**Calculated formation energy, mean nearest-neighbour distance and effective hole mass of crystals that contain tellurium**

The table below lists the calculated formation energy, mean nearest-neighbour distance and effective hole mass of 10 crystals that contain tellurium, obtained with rev-vdW-DF2 in VASP 6.6.1.

| crystal | structure | formation energy (eV/atom) | mean nearest-neighbour distance (Å) | hole mass (mₑ) |
|---|---|---|---|---|
| WMoTe3S | Pm | -0.3365 | 2.57 | 2.83 |
| WMo3Te4Se3S | Pm | -0.4538 | 2.57 | 1.53 |
| MoTeSe | Pmmn | -0.4572 | 2.60 | 1.48 |
| WMoTe4 | Cc | -0.1508 | 2.73 | 1.44 |
| WMo3Te2Se6 | P3m1 | -0.5229 | 2.58 | 1.26 |
| Mo2TeSeS2 | P3m1 | -0.7071 | 2.49 | 1.07 |
| KNaAlGaTe4 | I222 | -0.6852 | 2.87 | 0.54 |
| Sn8TeSe5S2 | Pm | -0.4716 | 2.76 | 0.42 |
| Pb4TeSe3 | P4mm | -0.5073 | 3.04 | 0.26 |
| GeSnBi4Te8 | C2/m | -0.2167 | 3.07 | 0.09 |

As a rule, though not without exceptions, a larger effective hole mass goes with a smaller mean nearest-neighbour distance in this table. MoTeSe runs against this trend. Its effective hole mass is larger than that of Mo2TeSeS2 (1.48 mₑ against 1.07 mₑ), yet its mean nearest-neighbour distance is larger (2.60 Å against 2.49 Å).